For 11 films with (001) faces that contain oxygen we have calculated the band gap and electron affinity with HSE06, and the runs were done in VASP 6.6.1. The results are tabulated below. Before these calculations, all structures were relaxed with r2SCAN.

| crystal | crystal structure | film | band gap (eV) | electron affinity (eV) |
|---|---|---|---|---|
| BaCeO3(001) | Pnma | 12.4 Å | 4.05 | 2.039 |
| ThGeO4(001) | I4_1/a | 5.7 Å | 5.37 | 2.326 |
| TiGeO4(001) | P2_1/c | 4.9 Å | 4.08 | 4.080 |
| CdO(001) | rock salt | 9.4 Å | 1.03 | 4.679 |
| GeO2(001) | P4_12_12 | 7.2 Å | 3.97 | 5.194 |
| PbO2(001) | rutile | 8.5 Å | 1.00 | 6.634 |
| TaVO5(001) | P2_1/m | 12.4 Å | 1.89 | 4.966 |
| TiO2(001) | C2/m | 12.5 Å | 4.02 | 3.892 |
| KTcO4(001) | I4_1/a | 9.4 Å | 4.84 | 3.919 |
| Ta2CoO6(001) | P4_2/mnm | 4.5 Å | 2.68 | 6.123 |
| ZrTiO4(001) | C2/m | 7.2 Å | 4.48 | 2.727 |

The largest electron affinity in the table belongs to PbO2(001) (6.634 eV), and the smallest to BaCeO3(001) (2.039 eV). By and large, the band gap falls as the electron affinity rises. Crystals whose electron affinity is larger tend to have a band gap that is smaller. It does not hold for KTcO4(001) against BaCeO3(001): electron affinity 3.919 eV against 2.039 eV, but band gap 4.84 eV against 4.05 eV, so the band gap of KTcO4(001) is larger. TiGeO4(001) and TiO2(001) are a further exception: TiGeO4(001) has the larger electron affinity (4.080 eV against 3.892 eV), yet its band gap is larger, at 4.08 eV against 4.02 eV.